Table of lattice parameter b and mean nearest-neighbour distance for crystals of space group Immm that contain nitrogen

For 10 crystals of space group Immm that contain nitrogen, the lattice parameter b and mean nearest-neighbour distance were calculated with SevenNet-0 using SevenNet 0.13.0 and are given below. The mean atomic mass follows from the composition and is therefore not a calculated result.

| crystal | b (Å) | mean atomic mass (u) | mean nearest-neighbour distance (Å) |
|---|---|---|---|
| Ti4VN5 | 4.22 | 31.2 | 2.107 |
| Ti4TaN5 | 4.29 | 44.2 | 2.122 |
| Ti4NbN5 | 4.30 | 35.4 | 2.123 |
| Ti2Nb3CN4 | 4.40 | 44.2 | 2.164 |
| Sc4AlN5 | 4.48 | 27.7 | 2.172 |
| Zr2VN3 | 4.53 | 45.9 | 2.188 |
| Hf2TiNb2N5 | 4.43 | 66.1 | 2.189 |
| Hf2NbN3 | 4.50 | 82.0 | 2.217 |
| Sc3In2N5 | 4.61 | 43.5 | 2.277 |
| Zr3CN2 | 4.65 | 52.3 | 2.321 |

The mean nearest-neighbour distance ranges from 2.107 Å for Ti4VN5 to 2.321 Å for Zr3CN2. A general tendency is observed for the mean nearest-neighbour distance and the lattice parameter b to rise together. An exception is formed by Hf2TiNb2N5 and Sc4AlN5: Hf2TiNb2N5 has the larger mean nearest-neighbour distance (2.189 Å against 2.172 Å), yet its lattice parameter b is smaller (4.43 Å against 4.48 Å).